Calculated longitudinal speed of sound and estimated Vickers hardness of crystals that contain indium

The longitudinal speed of sound and estimated Vickers hardness given below for 9 crystals that contain indium were obtained from PBEsol calculations performed with VASP.

```
crystal     structure  longitudinal speed of sound (km/s)  estimated Vickers hardness (GPa)
GaInN2            R3m                                6.13                                11
InBAsP           Pmm2                                5.34                                 6
In5AsP4           I-4                                4.63                                 5
GaIn3SbP3        Amm2                                4.57                                 5
Ga2InAs3        I-4m2                                4.51                                 5
In4As3P          Amm2                                4.18                                 4
In5As4P          Imm2                                4.16                                 4
Ga3InSb3As       P3m1                                3.94                                 4
InBSb2           P3m1                                3.76                                 3
```

The longitudinal speed of sound and the estimated Vickers hardness are positively correlated in this set, in that a higher longitudinal speed of sound usually goes together with a higher estimated Vickers hardness. The mean longitudinal speed of sound is 4.09 km/s for the 3 crystals that contain antimony and 4.83 km/s for those that do not.